**Calculated surface energy, density of states near the Fermi level and work function of films with (10-10) faces**

For each of 10 films with (10-10) faces, the table gives surface energy, density of states near the Fermi level and work function. Values are results of PBEsol calculations carried out with GPAW.

| crystal | crystal structure | film | surface energy (J/m²) | DOS within 0.2 eV of the Fermi level (states/eV per atom) | work function (eV) |
|---|---|---|---|---|---|
| RuRe(10-10) | R-3m | 4.7 Å | 3.3 | 0.88 | 4.87 |
| CoSn(10-10) | P6/mmm | 12.1 Å | 1.4 | 0.78 | 4.26 |
| Ti2CO(10-10) | R-3m | 4.3 Å | 3.2 | 0.71 | 4.15 |
| ZrRuAs(10-10) | P-62m | 5.7 Å | 2.3 | 0.76 | 3.77 |
| YSc2N3(10-10) | P-3m1 | 5.6 Å | 3.2 | 0.46 | 3.76 |
| LiMg2(10-10) | P-3m1 | 8.2 Å | 0.6 | 0.41 | 3.53 |
| La2CdPd4Pb(10-10) | P-3m1 | 8.1 Å | 1.3 | 0.67 | 3.49 |
| Y(10-10) | hcp | 12.5 Å | 1.1 | 1.86 | 3.36 |
| LuY(10-10) | R-3m | 7.0 Å | 1.2 | 1.98 | 3.21 |
| Sr(10-10) | hcp | 7.2 Å | 0.4 | 1.40 | 2.58 |

RuRe(10-10) has the highest surface energy in this set (3.3 J/m²). The lowest value is that of Sr(10-10) (0.4 J/m²). A larger work function mostly goes with a higher surface energy in this set. CoSn(10-10) and YSc2N3(10-10) do not follow this tendency. CoSn(10-10) has the larger work function (4.26 eV against 3.76 eV), but its surface energy (1.4 J/m²) is lower than that of YSc2N3(10-10) (3.2 J/m²).